### Lattice parameter c, formation energy and volume per atom for a set of crystals of space group P31m that contain nitrogen

The table lists lattice parameter c, formation energy and volume per atom for 9 crystals of space group P31m that contain nitrogen, calculated with SevenNet-l3i5 in SevenNet 0.13.0. The column for mean atomic mass is computed from the formula alone.

| crystal | c (Å) | formation energy (eV/atom) | volume per atom (Å³) | mean atomic mass (u) |
|---|---|---|---|---|
| Sc6AsN5 | 5.4895 | -1.5436 | 16.01 | 34.56 |
| Al5GaN6 | 5.0564 | -1.2967 | 10.80 | 24.06 |
| Zr3Hf2NbC3N3 | 5.4965 | -1.2010 | 12.35 | 66.80 |
| Zr3HfNb2C3N3 | 5.4986 | -1.1319 | 12.14 | 59.67 |
| AlB5N6 | 4.3241 | -1.1062 | 6.66 | 13.76 |
| AlGa3In2N6 | 5.3869 | -0.4425 | 12.85 | 45.82 |
| AlIn2B3N6 | 5.0829 | -0.1986 | 9.96 | 31.09 |
| AlIn5N6 | 5.6666 | -0.1837 | 15.05 | 57.09 |
| In6AsN5 | 6.0053 | 0.1002 | 17.84 | 69.49 |

The data show a tendency for mean atomic mass to increase with lattice parameter c: entries with a larger lattice parameter c mostly have a higher mean atomic mass. AlIn5N6 and Zr3Hf2NbC3N3 do not follow this tendency. AlIn5N6 has the larger lattice parameter c (5.6666 Å against 5.4965 Å), but its mean atomic mass is lower (57.09 u against 66.80 u). Averaged over the 5 entries that contain aluminium, the lattice parameter c is 5.1034 Å, compared with 5.6225 Å for the rest. The lattice parameter c of Sc6AsN5 (5.4895 Å) is close to that of Zr3Hf2NbC3N3 (5.4965 Å), while their mean atomic masses are 34.56 u and 66.80 u. The lattice parameter c ranges from 4.3241 Å for AlB5N6 to 6.0053 Å for In6AsN5.